**Calculated net spin moments per atom of crystals that contain ruthenium**

For 15 crystals that contain ruthenium, the net spin moments per atom were calculated with PBEsol using FLEUR and are given below. The crystal structures had previously been relaxed with PBE. Unlike the other columns, the mean atomic mass is derived directly from the formula rather than calculated.

```
crystal      structure  net moment per atom (μB)  mean atomic mass (u)
MnCoNiRu          Pmmm                      0.50                 68.41
Co3Ag5Ru2        P-6m2                      0.42                 91.83
NiCu2Ru         P4/mmm                      0.41                 71.71
TiTaCoRu          P4mm                      0.37                 97.20
Co3Cu5Ru2        P-6m2                      0.36                 69.67
Sr2LaRuO6          R-3                      0.30                 51.12
Sr2YRuO6           R-3                      0.30                 46.12
CoRhRu2          P-6m2                      0.26                 91.00
Li4IrRuO6           C2                      0.25                 34.75
La2AlRuO6          R-3                      0.10                 50.19
Ti3CoRuMo         P4mm                      0.04                 66.59
HgRu3C           Pm-3m                      0.00                103.16
PdRuGe          P4/nmm                      0.00                 93.37
CaCu3Ru4O12       Im-3                      0.00                 41.35
BaCu3Ru4O12       Im-3                      0.00                 46.21
```

Averaged over the 6 crystals that contain cobalt, the net spin moment per atom is 0.33 μB, compared with 0.15 μB for the rest of the table. Within this set, the net spin moment per atom gives no clear indication of the mean atomic mass.